Values of band gaps in crystals that contain molybdenum

For 9 crystals that contain molybdenum I have put together the band gaps below. None of these numbers are measured. They come from r2SCAN+rVV10 calculations run in VASP. For the crystal structures, a relaxation with another method, PBE+D3(BJ), was done first. The mean atomic mass is not a result of the calculations. It follows directly from the formula.

| crystal | mean atomic mass (u) | band gap (eV) |
|---|---|---|
| ZrMoTe4 (Pmn2_1) | 116 | 0.000 |
| V2Mo2TeS7 (P3m1) | 54 | 0.000 |
| MoSnSe3S (Cm) | 81 | 0.000 |
| TaMoN2Cl2 (P-6m2) | 63 | 0.000 |
| MoSe3 (P4/ncc) | 83 | 0.350 |
| W2Mo2Se5S3 (P3m1) | 88 | 0.614 |
| Mo2SeS3 (P3m1) | 61 | 0.784 |
| W3MoSe4S4 (Cm) | 91 | 0.859 |
| WMoS4 (C2/m) | 68 | 0.908 |

If you separate out the 3 crystals that contain tungsten, their mean band gap is 0.794 eV, compared with 0.189 eV for the rest. In this table the mean atomic mass and the band gap show no clear relation to each other.